# Volume per atom, density and maximum zone-centre phonon frequency without LO shift of crystals that contain yttrium

Listed below are the volume per atom, density and maximum zone-centre phonon frequency without LO shift of 11 crystals that contain yttrium. All values were calculated with MACE-MPA-0 using MACE 0.3.16.

```
crystal             volume per atom (Å³)  density (g/cm³)  max. phonon at Γ, no LO shift (cm⁻¹)
YSc3Al2N6 (Pmm2)                   11.10             4.51                                 686.9
YFeO3 (R-3c)                       11.82             5.41                                 582.2
YHO2 (Pmn2_1)                      11.85             4.27                                2959.3
YScTa2O8 (I-4)                     12.05             7.16                                 781.1
YGa2In3N6 (P3m1)                   12.26             7.42                                 532.6
YScFe2O6 (P-3m1)                   12.47             4.55                                 622.5
YHF (half-Heusler)                 13.70             4.40                                 852.3
NaYO2 (I4_1/amd)                   14.07             4.25                                 393.5
YAg3Si2 (P6/mmm)                   19.14             6.78                                 247.3
Y4Sb2O (I4/mmm)                    24.36             5.99                                 411.4
RbYMg4As4 (P2/m)                   24.95             3.80                                 280.2
```

YHO2 has the highest maximum zone-centre phonon frequency without LO shift of the table, 2959.3 cm⁻¹, and YAg3Si2 the lowest, 247.3 cm⁻¹. A tendency is seen for the volume per atom to be smaller in crystals whose maximum zone-centre phonon frequency without LO shift is higher. This does not hold for YHF and YFeO3. The maximum zone-centre phonon frequency without LO shift of YHF is higher, 852.3 cm⁻¹ against 582.2 cm⁻¹, while its volume per atom is larger, 13.70 Å³ against 11.82 Å³.